Calculated formation energy and degree of spin polarisation near the Fermi level, crystals that contain nitrogen

For 9 crystals that contain nitrogen, the formation energy and degree of spin polarisation near the Fermi level were calculated with PBEsol in VASP 6.6.1 and collected in the table below.

```
crystal            formation energy (eV/atom)  degree of spin polarisation (%)
Mn4Co4CN (P4/mmm)                      −0.010                            26.49
Mg2VBiN4 (I-4m2)                       −0.334                            62.37
CrMoCN (P3m1)                          −0.365                            49.27
Fe3NiN (Pm-3m)                         −0.116                            34.68
ScAlFe4N2 (P-6m2)                      −0.139                            56.20
Co3InN (Pm-3m)                         −0.163                            25.87
Fe4Co4CN (P4/mmm)                       0.027                            28.41
Co4Ni4CN (P4/mmm)                       0.163                            74.06
Mn3InN (Pm-3m)                         −0.253                            44.05
```

Knowing the degree of spin polarisation near the Fermi level of a crystal here gave no clear indication of its formation energy. At the two ends of the range of degree of spin polarisation near the Fermi level stood Co4Ni4CN with 74.06 % and Co3InN with 25.87 %.